**Debye temperature, Poisson's ratio and minimum optical phonon frequency for a set of crystals of four elements**

I calculated Debye temperature, Poisson's ratio and minimum optical phonon frequency for 9 crystals of four elements with rigid-ion Morse, using LAMMPS 22 Jul 2025. The results are collected in the table below. I did not calculate the mean atomic mass. It is taken from the formula of each crystal.

```
crystal,elastic Debye temperature (K),mean atomic mass (u),Poisson's ratio,min. optical phonon at Γ (cm⁻¹)
MgAl4CoO8 (F-43m),712.03,23,0.33,211.71
BaCa2Ti3O9 (Cmmm),649.50,34,0.27,77.02
CaZnFe4O8 (R3m),537.18,33,0.34,148.51
Sr2ZrSnO6 (Amm2),566.66,48,0.26,81.06
BaSrTiO4 (I4mm),408.58,48,0.30,101.11
TiSi2GeO8 (Immm),851.29,25,0.30,121.37
ZrTiGe4O12 (C2),521.27,35,0.27,108.66
Ba7CaSn8O24 (Pm-3m),496.95,58,0.25,36.12
BaCaZr2O6 (Cmcm),566.50,46,0.27,67.10
```

Crystals with a higher mean atomic mass mostly have a lower Debye temperature. An exception is Sr2ZrSnO6: its mean atomic mass (48 u) is higher than that of ZrTiGe4O12 (35 u), yet its Debye temperature (566.66 K) is higher than that of ZrTiGe4O12 (521.27 K). Of all the crystals, TiSi2GeO8 has the highest Debye temperature, at 851.29 K, and BaSrTiO4 has the lowest, at 408.58 K.